**Computed distance to the site's neighbours and change in volume per atom across point defects in crystals that contain oxygen**

For 10 point defects in crystals that contain oxygen I computed the distance to the site's neighbours and change in volume per atom with PET-OMat-S in UPET, and the results are collected in the table below.

| crystal | crystal structure | defect | mean distance to neighbours (Å) | change in volume (%) |
|---|---|---|---|---|
| Ta2O5 | Cmmm | Pd-doped, cell of 28 atoms | 1.995 | −0.50 |
| SrCu2O2 | I4_1/amd | 12.5% N | 1.822 | −0.23 |
| InGaZnO4 | R3m | Au-doped, cell of 28 atoms | 2.245 | 0.21 |
| CeO2 | I4/mmm | H-doped, +1.6% biaxial strain in the (001) plane, cell of 24 atoms | 2.436 | 0.29 |
| YSc3O6 | R3 | Sn-doped, cell of 40 atoms | 2.118 | 1.10 |
| AlFe2BiO6 | R3 | Sn-doped, cell of 40 atoms | 2.099 | 1.61 |
| WMoO6 | Pc | 4.17% Cl | 2.457 | 2.78 |
| Mg2ZnHgO4 | Pmmm | 12.5% Sb, +1% biaxial strain in the (100) plane | 2.407 | 3.71 |
| MgZn2O3 | Cm | Br-doped, cell of 36 atoms | 2.542 | 4.60 |
| GeO2 | rutile | Cl-doped, cell of 24 atoms | 2.306 | 8.06 |

As a rough rule in this table, the distance to the site's neighbours is larger for crystals whose change in volume per atom is larger, although not every pair follows it. One pair that goes against the trend is Cl-doped GeO2 and WMoO6 with 4.17% Cl. The change in volume per atom is 8.06 % for Cl-doped GeO2 and 2.78 % for WMoO6 with 4.17% Cl, while the distance to the site's neighbours is 2.306 Å and 2.457 Å, so the distance to the site's neighbours of Cl-doped GeO2 is smaller despite its larger change in volume per atom. Splitting the table, the 3 crystals that contain zinc come to a mean distance to the site's neighbours of 2.398 Å, and the others to 2.176 Å.